The minimum optical phonon frequency, maximum zone-centre phonon frequency without LO shift and mean nearest-neighbour distance listed here for 8 crystals of space group Immm are calculated values (MACE-MPA-0, MACE 0.3.16).

\begin{tabular}{lrrr}
\hline
crystal & min. optical phonon at Γ (cm⁻¹) & max. phonon at Γ, no LO shift (cm⁻¹) & mean nearest-neighbour distance (Å) \\
\hline
InSbSe3 & -85.2 & 153.3 & 2.8722 \\
Hf2GeO6 & -221.4 & 640.8 & 2.1083 \\
PtRu2 & 114.3 & 177.7 & 2.6771 \\
Mn2Ni5 & 86.1 & 237.7 & 2.4970 \\
W2MoN3 & -116.2 & 587.2 & 2.1431 \\
Mn2Ru3 & 98.3 & 186.8 & 2.6192 \\
Co4Rh & 103.2 & 217.4 & 2.4539 \\
ZrV2N3 & -93.5 & 546.4 & 2.0530 \\
\hline
\end{tabular}

Of all entries, PtRu2 reaches the highest minimum optical phonon frequency, 114.3 cm⁻¹, while Hf2GeO6 has the lowest minimum optical phonon frequency, −221.4 cm⁻¹. A higher maximum zone-centre phonon frequency without LO shift generally goes with a lower minimum optical phonon frequency here, though not in every case. The tendency fails for Co4Rh compared with InSbSe3. Its maximum zone-centre phonon frequency without LO shift is higher (217.4 cm⁻¹ against 153.3 cm⁻¹), but its minimum optical phonon frequency is higher (103.2 cm⁻¹ against −85.2 cm⁻¹). The phonon table gives imaginary frequencies with a minus sign. Their presence means that the structure is not stable in this form.